The table below gives the density of states near the Fermi level and defect formation energy of 11 point defects in crystals that contain nitrogen. All values were obtained from LDA calculations carried out in CP2K 2026.2.

```
crystal    crystal structure                                                                       defect  DOS within 0.4 eV of the Fermi level (states/eV per atom)  defect formation energy (eV)
Ti4CN3                 Pm-3m                           Ti vacancy (next to 2 C and 4 N), cell of 31 atoms                                                        0.3                         5.634
TiMoN2                 P-3m1                                                 Ti vacancy, cell of 35 atoms                                                        0.4                         5.014
Al3Ga3PN5               P3m1                                   Ga vacancy (site 1 of 3), cell of 35 atoms                                                        0.2                         4.296
ZrTiN                 Pmn2_1                                                 Ti vacancy, cell of 23 atoms                                                        0.6                         4.155
ZrTiN2                  R-3m                                                 Ti vacancy, cell of 27 atoms                                                        0.3                         3.891
Al2InPN2                P3m1                          N vacancy (next to 3 Al and 1 In), cell of 23 atoms                                                        0.2                         3.481
Ti5CN4                  C2/m                                    N vacancy (site 1 of 2), cell of 29 atoms                                                        0.4                         3.447
VMoN2               P6_3/mmc                                                  N vacancy, cell of 31 atoms                                                        0.5                         3.224
Ti2CN                   R-3m  C-on-N antisite, +1.5% biaxial strain in the (0001) plane, cell of 28 atoms                                                        0.3                         2.580
In3AsPN                 P3m1                                                  N vacancy, cell of 23 atoms                                                        0.2                         0.411
Ca6SiBiN2              Fm-3m                                          Bi-on-Si antisite, cell of 40 atoms                                                        0.4                        −2.541
```

The defect formation energy gives no useful indication of the density of states near the Fermi level for the crystals listed here. With defect formation energies of 3.481 eV and 3.447 eV, the N vacancy in Al2InPN2 and the N vacancy in Ti5CN4 are nearly matched, but the density of states near the Fermi level of the N vacancy in Al2InPN2 is 0.2 states/eV per atom and that of the N vacancy in Ti5CN4 is 0.4 states/eV per atom. Averaged over the 6 crystals that contain titanium, the defect formation energy is 4.120 eV. For the other crystals the mean is 1.774 eV.